# Table of outward shift of the neighbours and maximum shift of a host atom for point defects in crystals that contain oxygen

This table holds outward shift of the neighbours and maximum shift of a host atom for 10 point defects in crystals that contain oxygen. The values come from rigid-ion Morse calculations in LAMMPS 22 Jul 2025.

\begin{tabular}{lrrrr}
\hline
crystal & crystal structure & defect & mean outward shift of neighbours (Å) & max. shift of a host atom (Å) \\
\hline
SnSiO4 & Cmmm & Si-on-Sn antisite, +1.5\% biaxial strain in the (001) plane, cell of 24 atoms & -0.14 & 0.30 \\
GeSn3O8 & C2/m & Ge-on-Sn antisite (site 1 of 2), cell of 36 atoms & -0.11 & 0.13 \\
Mg3Zn5O8 & P3m1 & Zn-on-Mg antisite (site 2 of 3), cell of 48 atoms & -0.02 & 0.02 \\
Mg3ZnO4 & Pm-3m & Zn-on-Mg antisite, cell of 32 atoms & -0.01 & 0.01 \\
Mg5Zn2O7 & C2/m & Zn-on-Mg antisite (site 3 of 3), cell of 28 atoms & -0.01 & 0.01 \\
Mg2ZnO3 & P-3m1 & Mg-on-Zn antisite, cell of 24 atoms & 0.01 & 0.01 \\
MgZn2O3 & P31m & Mg-on-Zn antisite (site 2 of 2), cell of 36 atoms & 0.02 & 0.02 \\
MgZnO2 & R3m & Mg-on-Zn antisite, cell of 28 atoms & 0.02 & 0.03 \\
ZrTi3O8 & Cmmm & Zr-on-Ti antisite (site 2 of 2), cell of 24 atoms & 0.09 & 0.10 \\
SiGeSn2O8 & Pm & Sn-on-Ge antisite, cell of 48 atoms & 0.12 & 0.24 \\
\hline
\end{tabular}

There is no evident relation between outward shift of the neighbours and maximum shift of a host atom in these data. The maximum shift of a host atom averages 0.22 Å over the 3 crystals that contain tin and 0.03 Å over all others.